The 7 crystals of space group I-4 considered here were each calculated with r2SCAN+D3(BJ)-ATM, using the unnamed code, and their volume per atom, effective hole mass and effective electron mass are collected in the table.

| crystal | volume per atom (Å³) | hole mass (mₑ) | electron mass (mₑ) |
|---|---|---|---|
| In5As4P | 27.595 | 0.1 | 0.02 |
| SrCdSn2P4 | 27.463 | 0.2 | 0.10 |
| MgCdSn2P4 | 24.956 | 0.3 | 0.13 |
| CaCdSn2P4 | 26.907 | 0.3 | 0.14 |
| MgZnSiGeP4 | 20.211 | 0.3 | 0.49 |
| MgCdSi2P4 | 20.804 | 0.4 | 0.39 |
| LuYV2O8 | 11.477 | 2.1 | 2.67 |

Of all entries, LuYV2O8 has the largest effective electron mass and In5As4P the smallest effective electron mass, at 2.67 mₑ and 0.02 mₑ respectively. Crystals with a larger effective electron mass tend to have a smaller volume per atom, although the trend is not without exceptions. One departure from the trend concerns CaCdSn2P4 and MgCdSn2P4. With 0.14 mₑ against 0.13 mₑ, CaCdSn2P4 has the larger effective electron mass, but its volume per atom (26.907 Å³) is larger than that of MgCdSn2P4 (24.956 Å³). The mean effective electron mass is 0.19 mₑ for the 4 entries that contain cadmium and 1.06 mₑ for all other entries.